# Crystals of space group Pm-3m: static permittivity, formation energy and electronic permittivity

The table lists static permittivity, formation energy and electronic permittivity for 6 crystals of space group Pm-3m, calculated with PBE in VASP 6.6.1. The formula alone gives the mean atomic mass. It is not a calculated result.

```
crystal   static relative permittivity  mean atomic mass (u)  formation energy (eV/atom)  electronic relative permittivity
Ba3CdF8                          11.42                 56.37                       −3.43                               2.5
Ca3PCl3                          10.68                 36.79                       −2.04                               4.4
Li8Se3O                          27.41                 25.70                       −1.31                               4.2
Sr4Se3S                          12.49                 77.43                       −2.08                               5.1
Na4Br3Cl                          8.01                 45.89                       −1.69                               2.7
Ba3CaF8                          10.31                 50.34                       −3.88                               2.3
```

Crystals with a higher formation energy mostly have a lower mean atomic mass. Sr4Se3S is an exception: its formation energy is higher than that of Ba3CaF8 (−2.08 eV/atom against −3.88 eV/atom), yet its mean atomic mass is higher (77.43 u against 50.34 u).